### A table of maximum gap near the Fermi level and distance to the site's neighbours for point defects in crystals that contain selenium

The table below lists the maximum gap near the Fermi level and distance to the site's neighbours of 10 point defects in crystals that contain selenium, all calculated with r2SCAN+D3(BJ) in GPAW.

| crystal | crystal structure | defect | max. gap near the Fermi level (eV) | mean distance to neighbours (Å) |
|---|---|---|---|---|
| Se | P3_121 | As-doped, cell of 27 atoms | 0.50 | 2.42 |
| Al4Se3S | P3m1 | Ge-doped, cell of 32 atoms | 1.04 | 2.49 |
| Zn3CdSe2S2 | P3m1 | 16.7% Al | 0.94 | 2.35 |
| Al2TeSe | P6_3mc | Sb-doped, cell of 32 atoms | 0.74 | 2.61 |
| GaIn3Se2S2 | P3m1 | 16.7% Ge | 0.26 | 2.41 |
| MoSe2 | P6_3/mmc | 12.5% In | 0.56 | 2.67 |
| GaInTeSe | R3m | 14.3% Pb | 0.53 | 2.97 |
| Sn2SeS3 | P3m1 | 12.5% Al | 0.79 | 2.53 |
| Mo2Se3S | P3m1 | Br-doped, cell of 24 atoms | 0.60 | 2.64 |
| Zn2Cd2TeSe3 | P3m1 | 25% Al | 0.36 | 2.55 |

The largest distance to the site's neighbours in the table belongs to GaInTeSe with 14.3% Pb, at 2.97 Å, and the smallest distance to the site's neighbours to Zn3CdSe2S2 with 16.7% Al, at 2.35 Å. Set against each other, the maximum gaps near the Fermi level and distances to the site's neighbours of these crystals scatter without a clear pattern.